Crystals of space group P2_1/m: calculated band gaps

We calculate the band gaps of 6 crystals of space group P2_1/m with RPBE, using SIESTA, and collect the results in the table below. The structures come from an earlier relaxation with PBEsol, not with the method used here. Unlike the other columns, the mean atomic mass comes from the chemical formula, not from a calculation.

| crystal | mean atomic mass (u) | band gap (eV) |
|---|---|---|
| LaLuO3 | 72 | 4.1 |
| Al2CuAu | 79 | 0.0 |
| CuAg2Sn | 99 | 0.0 |
| TaNbO5 | 51 | 1.8 |
| PtIrSiGe | 122 | 0.0 |
| PbSO3 | 57 | 3.4 |

In general, a larger band gap goes with a lower mean atomic mass in this table. LaLuO3 and TaNbO5 go against the tendency. The band gap of LaLuO3 is larger (4.1 eV, compared with 1.8 eV), and still its mean atomic mass is higher: 72 u compared with 51 u. Averaged over the 3 crystals that contain oxygen, the band gap comes to 3.1 eV. The other crystals give a mean of 0.0 eV.